The table below lists the gap between filled and empty levels and maximum atomic spin moment of 10 point defects in crystals that contain oxygen, all calculated with PBEsol+D3(BJ) in VASP 6.6.1. The crystal structures were relaxed beforehand with a different method, r2SCAN.

```
crystal   crystal structure                        defect  gap between filled and empty levels (eV)  max. spin moment of an atom (μB)
InGaZnO4                R3m     P-doped, cell of 28 atoms                                       0.0                             0.255
SiGe3O8                  C2    In-doped, cell of 24 atoms                                       0.0                             0.235
MgO2                   Pa-3                       3.12% B                                       0.0                             0.124
SnSiO4               C222_1    Bi-doped, cell of 24 atoms                                       0.4                             0.245
SiGeN2O                  Cm    Sb-doped, cell of 35 atoms                                       0.4                             0.218
BeTeO4                  I-4  Te vacancy, cell of 29 atoms                                       1.0                             0.393
MgO                wurtzite                       2.78% N                                       0.5                             0.497
ZnCdC2O6                R-3   C vacancy, cell of 39 atoms                                       0.0                             0.962
CO2                P4_12_12                      12.5% Sb                                       0.3                             0.239
MgZn2O3                Pmm2                      6.25% Ag                                       0.0                             0.278
```

At the top end for maximum atomic spin moment is the C vacancy in ZnCdC2O6 with 0.962 μB. At the bottom is MgO2 with 3.12% B with 0.124 μB. There's no clear trend linking the gap between filled and empty levels to the maximum atomic spin moment among these crystals. The mean maximum atomic spin moment is 0.498 μB among the 3 crystals that contain zinc and 0.279 μB among the remaining ones.